This table collects our CHGNet 0.3.0 results for the distance to the site's neighbours and change in volume per atom of 15 point defects in crystals that contain phosphorus. We run all calculations in the chgnet package.

```
crystal      crystal structure                                           defect  mean distance to neighbours (Å)  change in volume (%)
SrRuP2O8                  C2/m                       As-doped, cell of 36 atoms                           1.7302                 0.942
Ir2P              antifluorite                       Mn-doped, cell of 24 atoms                           2.3753                -0.585
Al3GaP4                  P-43m                       Ge-doped, cell of 32 atoms                           2.3908                -0.201
InBPN                     P3m1                                         11.1% Sn                           2.4008                 2.667
LiCu2P2                 I4/mmm                                            25% S                           2.4094                 1.496
Al2Ga2AsP3                  Cm                       Ge-doped, cell of 32 atoms                           2.4711                 0.285
Al3SbAsP                  P3m1                       Si-doped, cell of 24 atoms                           2.4886                 1.305
Al2BP3                    P3m1                                         8.33% Se                           2.5133                 0.293
In5As2P3                    Cm                                         16.7% Si                           2.5449                -0.638
NbP                       Fdd2  25% S, +0.75% biaxial strain in the (110) plane                           2.5593                -0.383
GaIn3P4                  P-43m                        S-doped, cell of 32 atoms                           2.6142                 0.875
Ga2In4Sb3P3               Pmm2                       Ge-doped, cell of 24 atoms                           2.6770                -1.747
Mo2As3P                     Cm                                         11.1% Si                           2.7141                -0.892
GaInAsP                    R3m                       Pb-doped, cell of 28 atoms                           2.7820                 3.183
In4As3P                   Amm2                                         6.25% Pb                           2.8051                 0.974
```

Ge-doped Ga2In4Sb3P3 gives the smallest change in volume per atom we find in this table, -1.747 %, while Pb-doped GaInAsP gives the largest change in volume per atom, 3.183 %. We find no clear link between distance to the site's neighbours and change in volume per atom here. A close match in distance to the site's neighbours (2.3753 Å for Mn-doped Ir2P, 2.4008 Å for InBPN with 11.1% Sn) does not carry over to the change in volume per atom, which is -0.585 % for Mn-doped Ir2P and 2.667 % for InBPN with 11.1% Sn.